### A table of density of states near the Fermi level and maximum atomic spin moment for point defects in crystals that contain titanium

Below are 12 point defects in crystals that contain titanium with their density of states near the Fermi level and maximum atomic spin moment, calculated with PBEsol using Quantum ESPRESSO 7.5.

```
crystal    crystal structure                                             defect  DOS within 0.4 eV of the Fermi level (states/eV per atom)  max. spin moment of an atom (μB)
TiV3O8                  Cmmm          V vacancy (site 2 of 2), cell of 23 atoms                                                      0.089                               0.3
TiTa3W2N6               P3m1                                            16.7% P                                                      0.388                               0.1
TiWCN                   P3m1                                           11.1% Zr                                                      0.437                               0.3
Ti3CrN4               P4/mmm  Cr-on-Ti antisite (site 2 of 2), cell of 32 atoms                                                      0.446                               1.9
TiCrN2                P4/mmm                                             25% Mo                                                      0.506                               2.0
TiVO4                   Cmmm                                             25% Cl                                                      0.562                               1.3
TiCo2Sn              Heusler                                           6.25% Ni                                                      0.631                               1.1
TiAu2                 I4/mmm                         Zr-doped, cell of 27 atoms                                                      0.661                               0.3
Ti2Al3Co                P4mm                                           16.7% Zn                                                      0.739                               0.3
ZrTi5                  P-6m2                          V-doped, cell of 24 atoms                                                      1.263                               0.2
TiCo2            cubic Laves                Co-on-Ti antisite, cell of 24 atoms                                                      1.368                               1.4
TiNbCo4                F-43m                Ti-on-Nb antisite, cell of 24 atoms                                                      1.431                               0.5
```

The density of states near the Fermi level and the maximum atomic spin moment show no clear relation in this table.